Below you will find 12 crystals that contain antimony. Their elastic constant C12 and effective electron mass were calculated with LDA, and GPAW was the program used. The column with the mean atomic mass is worked out from the formula and is not an output of the calculations.

| crystal | mean atomic mass (u) | C12 (GPa) | electron mass (mₑ) |
|---|---|---|---|
| SbAsO4 (I4_1/a) | 43.45 | 174 | 0.62 |
| TiRhSb (half-Heusler) | 90.85 | 130 | 0.61 |
| TiIrSb (half-Heusler) | 120.62 | 142 | 0.61 |
| BaCa2Sb2 (P-3m1) | 92.20 | 28 | 0.48 |
| TaFeSb (half-Heusler) | 119.52 | 118 | 0.33 |
| Al4SbAs2P (P-42m) | 51.31 | 55 | 0.19 |
| Al3InSb4 (P-4m2) | 85.35 | 25 | 0.15 |
| Al3GaSb4 (P-4m2) | 79.71 | 24 | 0.14 |
| Al2SbAs (P-4m2) | 62.66 | 27 | 0.14 |
| Al3Sb2As (I-4m2) | 66.56 | 24 | 0.13 |
| AlGa2SbP2 (I-4m2) | 58.36 | 32 | 0.11 |
| InAlSb2 (P-4m2) | 96.33 | 25 | 0.05 |

- As a general pattern, the effective electron mass tends to be larger where the elastic constant C12 is higher. Some crystals may not follow it.
- Looking closely, AlGa2SbP2 and Al3InSb4 do not fit the pattern. The elastic constant C12 is 32 GPa for AlGa2SbP2 and 25 GPa for Al3InSb4, while the effective electron mass is 0.11 mₑ for AlGa2SbP2 and 0.15 mₑ for Al3InSb4, so the effective electron mass of AlGa2SbP2 is smaller.
- Another counterexample comes from Al4SbAs2P and BaCa2Sb2. If you look at the elastic constant C12, Al4SbAs2P has the higher value (55 GPa against 28 GPa). Now look at the effective electron mass. Here Al4SbAs2P has 0.19 mₑ and BaCa2Sb2 has 0.48 mₑ, so the effective electron mass of Al4SbAs2P is smaller than that of BaCa2Sb2.
- On average, the elastic constant C12 is 30 GPa for the 7 crystals that contain aluminium and 118 GPa for the remaining ones.